Calculated values (PET-OMat-S, UPET 0.3.1) of the density and volume per atom are tabulated for 12 crystals of three elements. Mean atomic masses are taken from the formulas, not from the calculations.

```
crystal            density (g/cm³)  volume per atom (Å³)  mean atomic mass (u)
MgCO3 (R-3c)                  2.90                   9.6                 16.86
Ti3GeO8 (Pmmm)                4.54                  10.5                 28.69
Co7PtSi4 (Pmm2)               8.76                  11.4                 60.00
MnGaCo2 (Heusler)             8.74                  11.5                 60.63
Zr3SiO8 (C2/m)                5.09                  11.7                 35.81
MgZn2O3 (P6_3mc)              4.55                  12.3                 33.84
InAlN2 (C2)                   5.57                  12.7                 42.45
Y2Sc3N5 (Immm)                4.94                  12.9                 38.27
LaLuO3 (Pnma)                 8.18                  14.7                 72.38
MgCu4Sn (F-43m)               7.48                  14.7                 66.20
GaIn3N4 (Pm)                  6.54                  14.9                 58.78
LaGa4In2 (Cmm2)               6.60                  23.3                 92.49
```

Of all entries, the density is highest for Co7PtSi4, at 8.76 g/cm³, and lowest for MgCO3, at 2.90 g/cm³. The density and the mean atomic mass tend to increase together. Against the tendency, the mean atomic mass of Co7PtSi4 is lower than that of LaGa4In2 (60.00 u against 92.49 u), although Co7PtSi4 has the higher density (8.76 g/cm³ against 6.60 g/cm³). The volume per atom of LaGa4In2 is 23.3 Å³, that of Co7PtSi4 is 11.4 Å³. Since density is the mean atomic mass divided by this volume, the greater room taken by the atoms of LaGa4In2 makes it the less dense crystal, although its atoms are heavier. Split by whether they contain oxygen, the crystals give mean densities of 5.05 g/cm³ (5 crystals) and 6.95 g/cm³ (the rest). Similar density, different mean atomic mass: GaIn3N4 has 6.54 g/cm³ and 58.78 u, LaGa4In2 has 6.60 g/cm³ and 92.49 u.